Calculated shear modulus and Poisson's ratio for crystals of three elements

The shear modulus and Poisson's ratio shown here were calculated for 10 crystals of three elements with VASP at the PBEsol level. Unlike the other values, the mean atomic mass comes directly from the formula.

```
crystal	structure	mean atomic mass (u)	shear modulus (GPa)	Poisson's ratio
YZrN2	R-3m	52.04	158.21	0.2094
CdSiO3	R-3c	37.70	122.97	0.2837
HfRu2Sn	Heusler	124.83	117.77	0.2746
Fe2NiPt	Pmmm	91.37	100.40	0.3054
LaLu3S4	Pm-3m	99.01	42.58	0.3212
AlIn4P5	I-4m2	64.11	34.64	0.2891
ZnSn3Te4	Pm-3m	116.49	27.51	0.2665
Al2CuSe4	spinel	61.91	25.38	0.3539
HgPbF4	P4/mmm	80.63	12.48	0.4333
CsAlS2	Fd-3m	56.00	11.70	0.3659
```

YZrN2 and CsAlS2 mark the two ends of the range in shear modulus, with 158.21 GPa and 11.70 GPa. Poisson's ratio and shear modulus mostly change in opposite directions, with higher Poisson's ratios going along with lower shear moduli. Compare Fe2NiPt and ZnSn3Te4. With 0.3054, the Poisson's ratio of Fe2NiPt is higher than the 0.2665 of ZnSn3Te4, yet its shear modulus, 100.40 GPa, is higher than 27.51 GPa. Splitting the table by whether the crystals contain aluminium gives a mean shear modulus of 23.91 GPa for those 3 and 83.13 GPa for the others.